# Calculated density and mean nearest-neighbour distance of crystals that contain aluminium

For this entry we calculated the density and mean nearest-neighbour distance of 19 crystals that contain aluminium, using PBE+D3 as implemented in CP2K.

```
crystal,structure,density (g/cm³),mean nearest-neighbour distance (Å)
BaAl4,I4/mmm,3.51,2.85
MgAl7,P-6m2,2.65,2.83
Al2Ga,I4/mmm,4.14,2.83
Al5Hg,P2/m,5.34,2.80
AlIn7Sb7As,Pm,5.33,2.77
AlAuCl4,R-3m,4.59,2.59
AlGaIn2As4,P-4m2,4.99,2.53
AlGa6Sb3As4,R3m,5.06,2.53
Al3GaSb2As2,R3m,4.26,2.53
AlGa2As3,I-4m2,4.65,2.47
AlP,zinc blende,2.34,2.37
Al2GaP3,P3m1,2.91,2.37
Al2GaBAs4,Cm,4.26,2.31
Al2Ga3Sb3N2,R3m,5.27,2.27
AlIn3SbN3,R3m,6.01,2.12
Al5GaAs2N4,P31m,4.01,1.99
Lu2AlGaO6,C2/m,8.07,1.99
AlN,zinc blende,3.25,1.89
AlB5N6,Amm2,2.27,1.48
```

We see no clear connection between the density and the mean nearest-neighbour distance in these crystals. No crystal in the table has a density above that of Lu2AlGaO6 (8.07 g/cm³) or below that of AlB5N6 (2.27 g/cm³). Averaged over the 3 crystals that contain indium, the density is 5.44 g/cm³, compared with 4.16 g/cm³ for the remaining ones.

Whether all of these crystals can be made is not something these calculations reveal. Some of them exist only on paper.